The mean nearest-neighbour distance, minimum optical phonon frequency and maximum zone-centre phonon frequency without LO shift given here for 20 crystals of two elements are results of PBE calculations carried out with VASP. The mean atomic mass is not a calculated result but follows from the formula.

```
crystal   structure  mean nearest-neighbour distance (Å)  min. optical phonon at Γ (cm⁻¹)  max. phonon at Γ, no LO shift (cm⁻¹)  mean atomic mass (u)
SiO2          Fd-3m                                1.615                            −86.1                                1177.0                    20
Ge3C5         P-43m                                1.787                            219.6                                 809.5                    35
Ti2N           R-3m                                2.079                            222.2                                 606.2                    37
AlCo          P2_13                                2.383                            137.7                                 402.9                    43
ReO3      ReO3 type                                1.897                            346.0                                 689.1                    59
SiGe3         P-6m2                                2.446                             49.8                                 440.8                    61
VZn3     Cu3Au type                                2.707                            146.4                                 258.4                    62
CoCu3    Cu3Au type                                2.552                            165.6                                 245.4                    62
In2S3          R-3c                                2.593                             58.6                                 320.2                    65
Al3W         I4/mmm                                2.712                            182.3                                 364.7                    66
NbCu         P4/mmm                                2.760                            171.9                                 227.1                    78
PdSe2          Pa-3                                2.501                             68.1                                 211.0                    88
YZr         WC type                                3.338                             84.2                                 133.9                    90
NiPd3    Cu3Au type                                2.727                            140.0                                 222.2                    94
Ag2Se        I4/mmm                                2.789                             42.9                                  68.2                    98
AgMo3         Pm-3n                                2.595                             96.9                                 221.5                    99
LaIn3    Cu3Au type                                3.390                             69.5                                 135.3                   121
WMo2          P-3m1                                2.743                            173.0                                 233.1                   125
TaAg3    Cu3Au type                                2.946                             65.1                                 129.0                   126
TaAg           Cmmm                                2.760                            −32.3                                 156.9                   144
```

Among the crystals listed, the mean nearest-neighbour distance is largest for LaIn3 at 3.390 Å and smallest for SiO2 at 1.615 Å. Crystals with a larger mean nearest-neighbour distance tend to have a lower maximum zone-centre phonon frequency without LO shift. Al3W does not follow this tendency. Compared with PdSe2, it has the larger mean nearest-neighbour distance (2.712 Å against 2.501 Å), but the higher maximum zone-centre phonon frequency without LO shift (364.7 cm⁻¹ against 211.0 cm⁻¹).

A negative value in the table denotes an imaginary phonon frequency. Such a frequency indicates that the structure is not stable in this form.